For 15 crystals that contain sodium, we calculated band gap, density and density of states near the Fermi level with PBEsol, using VASP 6.6.1. The results are given in the following table. Unlike the other columns, the mean atomic mass is taken from the formula and not from the calculations.

```
crystal,band gap (eV),density (g/cm³),mean atomic mass (u),DOS within 0.2 eV of the Fermi level (states/eV per atom)
NaAlGe (P4/nmm),0.000,3.223,41,0.15
NaLaTiNbO6 (F-43m),0.000,5.482,40,0.21
NaSn2As2 (R-3m),0.000,5.351,82,0.32
NaLaPb2O6 (P4/mmm),0.000,7.471,67,0.18
NaCuICl (P4/mmm),0.000,4.487,62,0.12
Na2Zn (I4/mcm),0.000,2.385,37,0.38
Na3Sb (Pmm2),0.000,2.832,48,0.23
NaLiFe2Sb2 (P4mm),0.000,5.360,64,0.49
NaMoSO (R3m),0.000,5.178,42,0.40
Na5Cd2As3 (I4/mmm),0.000,4.023,56,0.07
NaTl (Fd-3m),0.000,7.219,114,0.34
Na2NiGeO4 (P-3m1),0.000,3.959,30,0.53
NaPbAs (P4/nmm),0.000,5.700,102,0.34
NaVS2 (P-3m1),0.000,3.260,35,1.06
NaSrHg2 (Heusler),0.000,7.723,128,0.85
```

The highest density in the table belongs to NaSrHg2, at 7.723 g/cm³, and the lowest to Na2Zn, at 2.385 g/cm³. When the crystals are compared pairwise, the one with the higher mean atomic mass mostly has the higher density too. An exception is found in NaCuICl and NaLaTiNbO6. The mean atomic mass is 62 u for NaCuICl and 40 u for NaLaTiNbO6, so NaCuICl has the higher mean atomic mass, while its density, 4.487 g/cm³, is lower than that of NaLaTiNbO6, 5.482 g/cm³. Although the atoms of NaCuICl are heavier than those of NaLaTiNbO6, NaCuICl is the less dense of the two. This follows from the volume per atom, which is 23.024 Å³ for NaCuICl and 12.075 Å³ for NaLaTiNbO6. Since density is mean atomic mass over volume per atom, the larger volume outweighs the heavier atoms.